Collected below are 7 films that contain germanium and their electron affinity and band gap, each value the result of an RPBE calculation in GPAW. The structures themselves come from an earlier relaxation with PBEsol.

```
crystal         crystal structure             film  electron affinity (eV)  band gap (eV)
GeSnO4(100)                  Cmmm            9.7 Å                   6.875          0.608
TiGeO4(010)                  Cmmm           12.9 Å                   6.170          1.446
GeO2(001)                    Pbcn            4.8 Å                   4.588          3.566
SnGeSiC(11-20)               P3m1            7.4 Å                   4.140          0.323
Si5Ge2C3(100)                  C2           15.3 Å                   4.068          0.425
Si2GeSn(11-20)               P3m1  8.1 Å, H-capped                   3.266          1.428
Li2GeO3(110)               Cmc2_1           14.3 Å                   2.062          3.489
```

GeO2(001) tops the list for band gap with 3.566 eV, while SnGeSiC(11-20) comes last with 0.323 eV. As for band gap and electron affinity, the table gives no sign that one tracks the other. Although TiGeO4(010) and Si2GeSn(11-20) share nearly the same band gap (1.446 eV and 1.428 eV), they differ clearly in electron affinity, with 6.170 eV and 3.266 eV.